For 6 crystals of space group P2/m that contain silver we have calculated the density and lattice parameter a with r2SCAN, using GPAW 26.7.0, and the results are collected in the following table. The mean atomic mass listed in the table follows from the formula of each crystal and does not depend on the calculations.

```
crystal,density (g/cm³),mean atomic mass (u),a (Å)
InAgAu2Sn4,9.3,136,5.629
Al3Cu2Ag,6.1,53,4.500
LiGa2Ag,6.6,64,4.950
AlAg,6.8,67,4.730
Cu7AgO4,6.3,51,4.329
Al3Ni2Ag,6.3,51,4.299
```

The lattice parameter a ranges from 4.299 Å for Al3Ni2Ag up to 5.629 Å for InAgAu2Sn4. In most cases, a crystal with a higher mean atomic mass also has a larger lattice parameter a, though this should be read as a tendency rather than a strict rule. Looking closely, AlAg and LiGa2Ag do not fit the pattern. The mean atomic mass is 67 u for AlAg and 64 u for LiGa2Ag, while the lattice parameter a is 4.730 Å for AlAg and 4.950 Å for LiGa2Ag, so the lattice parameter a of AlAg is smaller. For the 3 crystals that contain aluminium, the mean lattice parameter a is 4.510 Å, and for all the others it is 4.969 Å.